# Mean nearest-neighbour distance and density of states near the Fermi level of crystals that contain bromine

The table below lists the mean nearest-neighbour distance and density of states near the Fermi level of 8 crystals that contain bromine, calculated with PBE+D3(BJ) in VASP 6.6.1. The mean atomic mass needs no calculation, since it follows from the formula alone.

| crystal | mean nearest-neighbour distance (Å) | mean atomic mass (u) | DOS within 0.2 eV of the Fermi level (states/eV per atom) |
|---|---|---|---|
| WSbBr (P-6m2) | 2.737 | 128.50 | 0.76 |
| TaPtAs2Br2 (Pm) | 2.579 | 114.28 | 0.38 |
| AuSbPBr (P3m1) | 2.499 | 107.40 | 0.38 |
| VBiP2Br2 (P-6m2) | 2.667 | 80.28 | 0.55 |
| AlAuBrN (R3m) | 2.127 | 79.47 | 0.46 |
| ScAgBr4 (R-3m) | 2.740 | 78.74 | 1.00 |
| NbPBr (P-6m2) | 2.582 | 67.93 | 0.45 |
| VSbP2Br2 (P-6m2) | 2.641 | 65.74 | 0.56 |

On the whole, the mean nearest-neighbour distance is larger where the density of states near the Fermi level is higher. AlAuBrN and TaPtAs2Br2 go against this tendency. The density of states near the Fermi level is higher for AlAuBrN (0.46 states/eV per atom) than for TaPtAs2Br2 (0.38 states/eV per atom), whereas the mean nearest-neighbour distance of AlAuBrN, 2.127 Å, is smaller than that of TaPtAs2Br2, 2.579 Å.